### The distance to the site's neighbours, maximum gap near the Fermi level and change in volume per atom of point defects in crystals that contain calcium

The table covers 15 point defects in crystals that contain calcium. For each one it lists the distance to the site's neighbours, maximum gap near the Fermi level and change in volume per atom, as calculated in Quantum ESPRESSO with PBEsol.

```
crystal     crystal structure                                                                defect  mean distance to neighbours (Å)  max. gap near the Fermi level (eV)  change in volume (%)
CaF2                 fluorite                                                                25% Ba                             2.56                                6.44                11.774
CaTiO3                   Pnma                                             S-doped, cell of 40 atoms                             2.27                                2.01                 3.901
CaGeN2                  I-42d                                            Sb-doped, cell of 32 atoms                             2.12                                1.75                 3.639
SrCaTi2O6               I-42m                                            Sb-doped, cell of 40 atoms                             1.97                                2.54                 1.458
Na3CaYSe4               P-43m                                            La-doped, cell of 36 atoms                             2.91                                2.45                 1.414
SrCaF4                   R-3m  In-doped, −1.5% biaxial strain in the (0001) plane, cell of 24 atoms                             2.42                                3.81                 1.066
CaS                 rock salt                                                               12.5% P                             2.85                                1.47                 1.051
Ca4Te3Se                Pm-3m                                            Sr-doped, cell of 32 atoms                             3.17                                1.43                 1.027
CaZn3O4                  Amm2                                                               6.25% N                             2.06                                0.55                 0.527
SrCa3F8                 Pm-3m                                                               6.25% O                             2.62                                5.19                 0.488
Ca4Al6O13               I-43m                                                               3.85% N                             1.86                                2.14                 0.392
Rb2Ca2SbAs               P4mm   Ba-doped, +1.5% biaxial strain in the (001) plane, cell of 24 atoms                             4.02                                1.27                -0.041
Ca3BiN                  Pm-3m                                                              14.3% Sn                             3.39                                0.24                -0.176
CaCd2P2                 P-3m1                                            Al-doped, cell of 30 atoms                             2.74                                0.64                -0.264
SrCaSi                   Pnma                                                              12.5% As                             3.27                                0.37                -0.484
```

The maximum gap near the Fermi level runs from 0.24 eV for Ca3BiN with 14.3% Sn up to 6.44 eV for CaF2 with 25% Ba. As a rule, the crystals with a larger change in volume per atom also have a larger maximum gap near the Fermi level, though the rule is not strict. A counterexample is Sb-doped CaGeN2, which has a larger change in volume per atom than SrCa3F8 with 6.25% O (3.639 % against 0.488 %) and still a maximum gap near the Fermi level that is smaller (1.75 eV against 5.19 eV).